## Crystals of space group I-4: calculated minimum direct gaps

For 12 crystals of space group I-4, the minimum direct gaps were calculated with r2SCAN using VASP and are given below. All calculations start from structures relaxed with PBEsol. Unlike the other columns, the mean atomic mass requires no calculation beyond the formula.

```json
[
  {"crystal": "BPO4", "mean atomic mass (u)": 18, "minimum direct gap (eV)": 8.3},
  {"crystal": "CuAuRe2O8", "mean atomic mass (u)": 63, "minimum direct gap (eV)": 0.8},
  {"crystal": "BPS4", "mean atomic mass (u)": 28, "minimum direct gap (eV)": 2.7},
  {"crystal": "Zr2TiSiO8", "mean atomic mass (u)": 32, "minimum direct gap (eV)": 3.9},
  {"crystal": "GaInTe5", "mean atomic mass (u)": 118, "minimum direct gap (eV)": 1.1},
  {"crystal": "BAsO4", "mean atomic mass (u)": 25, "minimum direct gap (eV)": 5.6},
  {"crystal": "NaH2N", "mean atomic mass (u)": 10, "minimum direct gap (eV)": 2.6},
  {"crystal": "Cd4SiSnO8", "mean atomic mass (u)": 52, "minimum direct gap (eV)": 1.5},
  {"crystal": "BPSe4", "mean atomic mass (u)": 60, "minimum direct gap (eV)": 1.8},
  {"crystal": "YV2InO8", "mean atomic mass (u)": 36, "minimum direct gap (eV)": 2.4},
  {"crystal": "Al4GaAs5", "mean atomic mass (u)": 55, "minimum direct gap (eV)": 2.2},
  {"crystal": "Zr2HfSnSe8", "mean atomic mass (u)": 93, "minimum direct gap (eV)": 0.9}
]
```

As a tendency, the minimum direct gap is smaller for the crystals with a higher mean atomic mass. Zr2TiSiO8 does not follow this tendency: its mean atomic mass is higher than that of NaH2N (32 u compared with 10 u), yet its minimum direct gap is larger (3.9 eV compared with 2.6 eV). Along BPO4 8.3 eV, BPS4 2.7 eV, BPSe4 1.8 eV, where a single element moves down its group, the minimum direct gap drops at each step. The largest minimum direct gap belongs to BPO4 (8.3 eV). The smallest belongs to CuAuRe2O8 (0.8 eV). Averaged over the 4 crystals that contain boron, the minimum direct gap is 4.6 eV, compared with 1.9 eV for the rest.